The table gives the maximum shift of a host atom and outward shift of the neighbours of 8 tin vacancies in crystals that contain tin, all of which I computed at the PBEsol level using Quantum ESPRESSO 7.5.

```
crystal    crystal structure                                       defect  max. shift of a host atom (Å)  mean outward shift of neighbours (Å)
Si3Ge4Sn                 R3m                 Sn vacancy, cell of 31 atoms                          0.631                                 -0.47
SnAs               rock salt                 Sn vacancy, cell of 31 atoms                          0.054                                  0.05
Ge2Sn3                   R3m   Sn vacancy (site 2 of 6), cell of 29 atoms                          0.671                                 -0.63
SiGe6Sn5                P3m1   Sn vacancy (site 1 of 5), cell of 35 atoms                          0.597                                 -0.58
SnO2                P4_2/mnm                 Sn vacancy, cell of 23 atoms                          0.097                                  0.08
BaSnO3      cubic perovskite                 Sn vacancy, cell of 39 atoms                          0.131                                  0.09
Sn                    I4/mmm                 Sn vacancy, cell of 31 atoms                          0.266                                 -0.03
Si4Ge3Sn3                R3m  Sn vacancy (next to 4 Ge), cell of 29 atoms                          0.812                                 -0.65
```

At the upper end of the outward shift of the neighbours values lies the Sn vacancy in BaSnO3 with 0.09 Å. At the lower end lies the Sn vacancy in Si4Ge3Sn3 with -0.65 Å. I observe a tendency for the outward shift of the neighbours to decrease as the maximum shift of a host atom increases, with some exceptions. Compare the Sn vacancy in BaSnO3 and the Sn vacancy in SnAs. The maximum shift of a host atom of the Sn vacancy in BaSnO3 is larger (0.131 Å against 0.054 Å), but its outward shift of the neighbours is larger (0.09 Å against 0.05 Å), contrary to the tendency. The 4 crystals that contain germanium have a mean outward shift of the neighbours of -0.58 Å, against 0.05 Å for the rest.